The table summarizes the maximum atomic orbital moment and maximum atomic spin moment computed for 11 crystals that contain iron, using the PBEsol+SOC method as implemented in VASP 6.6.1. The crystal structures had been relaxed beforehand with r2SCAN. The mean atomic mass is not a calculated result but follows directly from the chemical formula.

| crystal | structure | max. orbital moment of an atom (μB) | max. spin moment of an atom (μB) | mean atomic mass (u) |
|---|---|---|---|---|
| Fe2PtSn | F-43m | 0.058 | 2.88 | 106.37 |
| Fe2IrSn | F-43m | 0.083 | 2.87 | 105.66 |
| FeNi2Pt | P4/mmm | 0.079 | 3.00 | 92.08 |
| BiFeO3 | R3c | 0.025 | 3.64 | 62.56 |
| Sc2Zn4FeGe2 | I4/mmm | 0.069 | 2.20 | 61.39 |
| Al4FeOs | Pmc2_1 | 0.010 | 0.37 | 59.00 |
| FeNi3 | Cu3Au type | 0.056 | 2.86 | 57.98 |
| Sr2FeCuSO3 | P4/nmm | 0.066 | 3.50 | 46.84 |
| SrYFe2O5 | P4/mmm | 0.036 | 3.16 | 40.91 |
| FeO | rock salt | 0.066 | 3.60 | 35.92 |
| MgFeO2 | P4/mmm | 0.078 | 3.57 | 28.04 |

The maximum atomic orbital moments are not ordered in any evident manner by the mean atomic masses. Al4FeOs and FeNi3 have nearly the same mean atomic mass (59.00 u and 57.98 u) but clearly different maximum atomic orbital moments (0.010 μB and 0.056 μB). The maximum atomic orbital moments range from 0.010 μB for Al4FeOs to 0.083 μB for Fe2IrSn.